This table contains calculated values of volume per atom, elastic constant C13 and Debye temperature for 7 crystals that contain gallium. The calculations used PET-OMat-S and were carried out in UPET. The calculations leave open whether every crystal here can be made. Several may exist only on paper.

```
crystal	structure	volume per atom (Å³)	C13 (GPa)	elastic Debye temperature (K)
Mn6GaGe	P4/mmm	12.184	127	397.46
YTiGa	P4/nmm	21.768	45	297.88
Sc2GaN3	P-3m1	10.957	93	628.69
ScAl2GaN4	P4mm	9.664	144	871.50
Sc3Al4GaN8	R-3m	9.781	88	874.06
Al2GaSbAs2	I-4m2	25.788	42	314.72
SrTiGa4	P6/mmm	20.953	41	290.09
```

A larger volume per atom is mostly accompanied by a lower Debye temperature. The tendency does not hold for Al2GaSbAs2 compared with SrTiGa4. Although the volume per atom of Al2GaSbAs2 is larger (25.788 Å³ against 20.953 Å³), its Debye temperature, 314.72 K, is higher than the 290.09 K of SrTiGa4. Mean Debye temperature: 791.42 K for the 3 crystals that contain scandium, 325.04 K for the remaining crystals.